The table covers 7 crystals that contain indium. Their band gap and density were obtained from calculations with r2SCAN+rVV10 in the unnamed code.

\begin{tabular}{lrr}
\hline
crystal & band gap (eV) & density (g/cm³) \\
\hline
InTe (I4/mmm) & 0.00 & 6.8 \\
InAg4 (P-6m2) & 0.00 & 10.0 \\
InNi4Ge3 (Im-3m) & 0.00 & 9.0 \\
In3BN4 (P3m1) & 0.39 & 6.5 \\
In3AsP2 (Cc) & 0.74 & 5.1 \\
InF (rock salt) & 0.97 & 5.5 \\
InHO2 (Pmn2\_1) & 2.58 & 6.2 \\
\hline
\end{tabular}

InAg4 marks the upper end of the density range with 10.0 g/cm³, and In3AsP2 the lower end with 5.1 g/cm³. Crystals with a higher density tend to have a smaller band gap. The trend does not hold for InHO2 compared with In3AsP2. With a density of 6.2 g/cm³ against 5.1 g/cm³, InHO2 still has the larger band gap, 2.58 eV against 0.74 eV.